The table lists 10 crystals of space group I4/mmm that contain oxygen with their band gap, density, effective electron mass and effective hole mass. I calculated all values with r2SCAN in the unnamed plane-wave code. Caveat: calculations of this kind say nothing about whether all of these crystals can be made, and some have only been described on paper.

| crystal | band gap (eV) | density (g/cm³) | electron mass (mₑ) | hole mass (mₑ) |
|---|---|---|---|---|
| In2Sn3O6 | 0.40 | 6.6 | 0.36 | 0.7 |
| In2Pb3O5F2 | 2.29 | 8.5 | 0.50 | 0.8 |
| SiPb2O4 | 1.66 | 9.2 | 0.34 | 0.8 |
| Mg3Zn2O5 | 2.83 | 5.0 | 0.30 | 0.9 |
| Ba3In2O6 | 1.38 | 6.4 | 0.36 | 0.9 |
| Sr3Al2O6 | 2.64 | 4.8 | 0.61 | 1.1 |
| Li2La2Si3O10 | 3.23 | 5.1 | 1.20 | 1.3 |
| Sr3Sn2O7 | 2.96 | 6.0 | 0.34 | 1.3 |
| Ba4ZrHf2PbO12 | 3.03 | 7.8 | 0.56 | 1.8 |
| CaO2 | 3.62 | 3.3 | 1.31 | 2.0 |

I see a tendency for a larger band gap to go with a larger effective hole mass. It is not without exceptions. In2Pb3O5F2 and Ba3In2O6 do not fit the tendency. With 2.29 eV against 1.38 eV, In2Pb3O5F2 has the larger band gap, while its effective hole mass of 0.8 mₑ is smaller than the 0.9 mₑ of Ba3In2O6. The crystals that contain indium, 3 in number, average 0.8 mₑ in effective hole mass, while the rest average 1.3 mₑ. The largest effective hole mass in the table belongs to CaO2, at 2.0 mₑ, and the smallest to In2Sn3O6, at 0.7 mₑ.